# Crystals that contain oxygen: density, volume per atom and band gap

This report covers 12 crystals that contain oxygen. Their density, volume per atom and band gap were obtained from PBEsol calculations carried out with GPAW. Unlike the other columns, the mean atomic mass needs no calculation. It follows from the formula.

| crystal | density (g/cm³) | volume per atom (Å³) | mean atomic mass (u) | band gap (eV) |
|---|---|---|---|---|
| Ti2GeO6 (C222) | 2.6 | 19.0 | 29 | 3.8 |
| SrCaMn2O6 (Fm-3m) | 5.2 | 10.7 | 33 | 0.0 |
| ZrHfTi2O8 (Amm2) | 6.6 | 10.3 | 41 | 2.4 |
| ZrHfTi2O8 (P2) | 5.4 | 12.7 | 41 | 2.8 |
| SiGeSn2O6 (R3) | 5.1 | 14.2 | 43 | 2.0 |
| Cu2SnO4 (spinel) | 6.5 | 11.3 | 44 | 0.0 |
| RbO (rock salt) | 3.9 | 21.8 | 51 | 0.0 |
| Ce2ZrO6 (P-3m1) | 7.0 | 12.3 | 52 | 1.9 |
| La2CuO4 (I4/mmm) | 7.3 | 13.3 | 58 | 0.0 |
| Sr2PtTeO6 (C2/m) | 6.2 | 15.8 | 59 | 1.9 |
| IrO2 (I4_1/amd) | 10.4 | 12.0 | 75 | 0.0 |
| InPbO2 (P4/mmm) | 9.2 | 16.0 | 89 | 0.0 |

The density spans the range from 2.6 g/cm³ for Ti2GeO6 to 10.4 g/cm³ for IrO2. If you compare two crystals from the table, the one with the higher mean atomic mass usually also has the higher density.

An example that breaks the trend is RbO, which has a higher mean atomic mass than ZrHfTi2O8 (Amm2) (51 u and 41 u) but a density that is lower (3.9 g/cm³ and 6.6 g/cm³). It can seem odd that RbO is less dense than ZrHfTi2O8 (Amm2) while having heavier atoms. The explanation is the volume per atom, 21.8 Å³ for RbO against 10.3 Å³ for ZrHfTi2O8 (Amm2). Averaged over the 3 crystals that contain titanium, the density is 4.9 g/cm³. For the remaining crystals the average is 6.8 g/cm³.